**Calculated change in volume per atom and distance to the site's neighbours for point defects in crystals that contain rhodium**

For 14 point defects in crystals that contain rhodium I calculated the change in volume per atom and distance to the site's neighbours with PET-OMAD-S, using UPET 0.3.1. The results are in the table.

| crystal | crystal structure | defect | change in volume (%) | mean distance to neighbours (Å) |
|---|---|---|---|---|
| Li2ZrRh4Bi | R-3m | 25% Ag | 5.924 | 2.98 |
| Rh3IrO8 | C2/m | In-doped, cell of 24 atoms | 3.160 | 2.09 |
| LaRh3B | Pm-3m | 25% O | 0.767 | 2.18 |
| Rh3Ru7 | P-6m2 | 16.7% Pt | 0.608 | 2.73 |
| Rh2Ir | CdI2 type | 25% Ag, −1.6% biaxial strain in the (0001) plane | 0.554 | 2.70 |
| BaRh2As2 | I4/mmm | 10% Pt | 0.250 | 2.50 |
| Ca3Rh4Sn13 | Pm-3n | Pb-doped, cell of 40 atoms | 0.140 | 3.34 |
| Rh2IrSn | I4/mmm | Ru-doped, cell of 32 atoms | -0.137 | 2.76 |
| CuRh2Se4 | spinel | Ti-doped, cell of 28 atoms | -0.161 | 2.54 |
| Rh2Sn | Pnma | 25% In | -0.178 | 2.75 |
| ScRh3B | Pm-3m | C-doped, cell of 35 atoms | -0.259 | 2.01 |
| Pt5Rh3 | I4/mmm | 5% Zn | -0.441 | 2.71 |
| InRh | CsCl type | Mg-doped, cell of 32 atoms | -0.567 | 2.77 |
| CaRh2 | cubic Laves | Cd-doped, cell of 24 atoms | -0.985 | 3.07 |

The distance to the site's neighbours ranges from 2.01 Å for C-doped ScRh3B to 3.34 Å for Pb-doped Ca3Rh4Sn13. Set side by side, the changes in volume per atom and distances to the site's neighbours of these crystals show no clear pattern. The 3 crystals that contain tin have a mean distance to the site's neighbours of 2.95 Å, the others one of 2.57 Å.